Crystals that contain zirconium: density, mean nearest-neighbour distance and band gap

This table holds calculated values of the density, mean nearest-neighbour distance and band gap for 16 crystals that contain zirconium. The calculations were done in tblite at the GFN1-xTB level. The mean atomic mass is simply worked out from the formula, so it is not a result of the calculations.

```
crystal            density (g/cm³)  mean nearest-neighbour distance (Å)  band gap (eV)  mean atomic mass (u)
ZrSi6C7 (I-4m2)               3.40                               1.9585          0.876                  24.6
ZrMoS5 (I4mm)                 2.42                               2.2858          0.226                  49.6
Zr2HfTiS8 (C222)              3.97                               2.4589          0.579                  55.4
Zr3HfS8 (P-4m2)               4.66                               2.5346          0.685                  59.1
Zr3HfS8 (C222)                4.06                               2.5071          0.984                  59.1
Zr2HfNbS8 (C222)              4.41                               2.4777          0.000                  59.2
ZrTi3Se8 (C222)               5.25                               2.4841          0.000                  72.2
ZrW2S6 (P3m1)                 6.58                               2.4622          0.000                  72.4
Zr3HfSe4S4 (C2)               4.96                               2.5339          0.713                  74.7
ZrSe2 (Pca2_1)                6.02                               2.6598          0.442                  83.1
ZrSe2 (Pa-3)                  5.90                               2.6816          0.174                  83.1
ZrHfTi2Se8 (C222)             5.74                               2.5558          0.000                  83.1
ZrHfTi2Se8 (Pmm2)             5.73                               2.5188          0.000                  83.1
Zr3HfSe8 (C222)               5.70                               2.6208          0.534                  90.3
ZrWSe5 (I4mm)                 4.02                               2.4077          0.000                  95.7
ZrW3Se8 (Pmm2)                8.83                               2.5488          0.000                 106.2
```

Crystals with a larger mean nearest-neighbour distance mostly have a higher density as well, although this is a tendency rather than a strict rule. Compare Zr3HfS8 (P-4m2) with ZrW2S6. Although the mean nearest-neighbour distance of Zr3HfS8 (P-4m2) (2.5346 Å) is larger than that of ZrW2S6 (2.4622 Å), the density of Zr3HfS8 (P-4m2) (4.66 g/cm³) is lower than that of ZrW2S6 (6.58 g/cm³). ZrSe2 (Pa-3) has the largest mean nearest-neighbour distance of the table, 2.6816 Å. At the other end is ZrSi6C7, with 1.9585 Å. The mean nearest-neighbour distance of ZrHfTi2Se8 (C222) (2.5558 Å) is close to that of ZrW3Se8 (2.5488 Å). Their density, however, is quite different, 5.74 g/cm³ for ZrHfTi2Se8 (C222) and 8.83 g/cm³ for ZrW3Se8.